## Computed longitudinal speed of sound and mean nearest-neighbour distance for crystals that contain indium

All values of longitudinal speed of sound and mean nearest-neighbour distance in the table refer to 9 crystals that contain indium and were computed with UPET at the PET-MAD-S 1.6 level.

| crystal | structure | longitudinal speed of sound (km/s) | mean nearest-neighbour distance (Å) |
|---|---|---|---|
| V2GaInO8 | P-1 | 6.4 | 1.8064 |
| Al2InPN2 | P3m1 | 7.0 | 2.0435 |
| In6AsN5 | Cm | 5.1 | 2.1975 |
| Sc4InN5 | R-3m | 8.6 | 2.2478 |
| In2CS | P3m1 | 4.6 | 2.2754 |
| AlGa2In4As7 | C2 | 4.4 | 2.5200 |
| GaIn2Sb2As | Cm | 3.8 | 2.5947 |
| LiIn2BiSe2 | I-4m2 | 3.2 | 2.6492 |
| In3SbAs2 | P2/m | 3.8 | 2.8672 |

The largest mean nearest-neighbour distance in the table is found for In3SbAs2, at 2.8672 Å, and the smallest for V2GaInO8, at 1.8064 Å. A smaller mean nearest-neighbour distance is mostly found in crystals whose longitudinal speed of sound is higher. Not all pairs follow the trend. For Sc4InN5, the longitudinal speed of sound is higher than for V2GaInO8 (8.6 km/s against 6.4 km/s), while the mean nearest-neighbour distance of Sc4InN5 (2.2478 Å) is larger than that of V2GaInO8 (1.8064 Å).